Calculated electron affinity and minimum direct gap of films that contain tin

Using the unnamed code with PBE, we calculated the electron affinity and minimum direct gap of 12 films that contain tin. Here are the numbers.

| crystal | crystal structure | film | electron affinity (eV) | minimum direct gap (eV) |
|---|---|---|---|---|
| Si2GeSn(11-20) | R3m | 4.1 Å, H-capped | 3.00 | 2.05 |
| SnS2(110) | I-42d | 8.7 Å | 5.02 | 1.56 |
| Ge2Sn(11-20) | P-3m1 | 6.4 Å, H-capped | 3.80 | 1.01 |
| SnSeS(110) | Imma | 5.4 Å | 4.80 | 1.01 |
| SnGeSiC(11-20) | R3m | 3.8 Å | 4.02 | 0.94 |
| SnPbTe2(010) | C2/m | 4.6 Å | 3.66 | 0.93 |
| SnPb3Te3Se(110) | P4/mmm | 6.4 Å | 3.40 | 0.92 |
| Cs2SnI6(111) | Fm-3m | 7.0 Å | 5.06 | 0.71 |
| Si4Ge2SnC3(11-20) | R3m | 3.5 Å | 4.04 | 0.67 |
| SnO2(101) | rutile | 10.8 Å | 6.61 | 0.63 |
| GeSn(010) | P2_1/m | 8.8 Å, H-capped | 3.98 | 0.54 |
| SiSn(010) | Amm2 | 10.7 Å, H-capped | 4.00 | 0.15 |

In this table there is no clear relation between the minimum direct gap and the electron affinity. The minimum direct gap is largest for Si2GeSn(11-20) (2.05 eV) and smallest for SiSn(010) (0.15 eV).